Results for films with (001) faces that contain nitrogen: density of states near the Fermi level, surface energy and mean nearest-neighbour distance

The table that follows gives calculated values of density of states near the Fermi level, surface energy and mean nearest-neighbour distance for 10 films with (001) faces that contain nitrogen. All calculations were run in VASP 6.6.1 with PBE.

```
crystal,crystal structure,film,DOS within 0.2 eV of the Fermi level (states/eV per atom),surface energy (J/m²),mean nearest-neighbour distance (Å)
ScBN2(001),C2/m,14.6 Å,0.1,0.5,1.657
Fe2N(001),Pbcn,9.5 Å,1.0,1.6,1.873
Ti4NbN5(001),Immm,7.6 Å,0.6,2.6,2.022
TiN(001),rock salt,17.0 Å,0.4,1.2,2.094
ZrTi4N5(001),Immm,22.9 Å,0.5,2.6,2.100
ZrTi2N3(001),Immm,4.6 Å,0.5,2.9,2.130
ScN(001),rock salt,20.3 Å,0.0,1.2,2.230
Zr2HfN3(001),I4/mmm,13.8 Å,0.3,1.5,2.233
HfN(001),rock salt,4.5 Å,0.5,1.5,2.241
Zr3CN2(001),I4/mmm,7.0 Å,0.3,1.2,2.263
```

- Of the crystals listed, ZrTi2N3(001) has the highest surface energy, at 2.9 J/m², and ScBN2(001) the lowest, at 0.5 J/m².
- Where the surface energy is higher, the density of states near the Fermi level is usually higher too.
- The tendency is not without exceptions. Thus ZrTi2N3(001) has a higher surface energy than Fe2N(001) (2.9 J/m² against 1.6 J/m²), yet its density of states near the Fermi level is lower: 0.5 states/eV per atom compared with 1.0 states/eV per atom.
- Of the crystals listed, 4 contain titanium. Their mean surface energy is 2.3 J/m², against 1.2 J/m² for the remainder.